# Maximum shift of a host atom, maximum gap near the Fermi level and outward shift of the neighbours of point defects in crystals that contain tellurium

Each row of the table is one of 9 point defects in crystals that contain tellurium, and the columns give the maximum shift of a host atom, maximum gap near the Fermi level and outward shift of the neighbours. These numbers were not measured but calculated, with r2SCAN+D3(BJ) in VASP.

| crystal | crystal structure | defect | max. shift of a host atom (Å) | max. gap near the Fermi level (eV) | mean outward shift of neighbours (Å) |
|---|---|---|---|---|---|
| W2MoTeS5 | Cm | S vacancy (site 2 of 5), cell of 26 atoms | 0.073 | 0.50 | -0.01 |
| WMoTe2SeS | Cm | Mo-on-W antisite (site 2 of 2), cell of 24 atoms | 0.010 | 0.81 | 0.00 |
| ScSb3Te4Se2 | Pm | Te vacancy (site 2 of 4), cell of 29 atoms | 0.393 | 0.57 | -0.13 |
| W2TeSe2S | P3m1 | Se vacancy (site 1 of 2), cell of 23 atoms | 0.140 | 0.52 | -0.11 |
| BiSb5Te9 | Cm | Sb vacancy (site 5 of 5), cell of 29 atoms | 0.313 | 0.57 | 0.00 |
| Bi3SbTe4S2 | R3m | Te-on-Bi antisite (site 1 of 3), cell of 30 atoms | 0.238 | 0.23 | -0.05 |
| Bi2Sb2Te5Se | R3m | Bi vacancy (site 2 of 2), cell of 29 atoms | 0.361 | 0.55 | -0.04 |
| Ga4TeSe2S | P3m1 | Te vacancy, cell of 31 atoms | 0.323 | 0.49 | -0.30 |
| In2TeSe | Pmn2_1 | In vacancy (site 1 of 4), cell of 31 atoms | 1.648 | 0.77 | -0.35 |

- The maximum gap near the Fermi level spans a range from 0.23 eV for the Te-on-Bi antisite in Bi3SbTe4S2 up to 0.81 eV for the Mo-on-W antisite in WMoTe2SeS. These are the smallest and largest values in the table.
- The outward shift of the neighbours and the maximum gap near the Fermi level show no clear connection in these results.
- It helps to compare groups. Among the 6 crystals that contain selenium, the maximum gap near the Fermi level averages 0.62 eV, whereas the remaining crystals average 0.43 eV.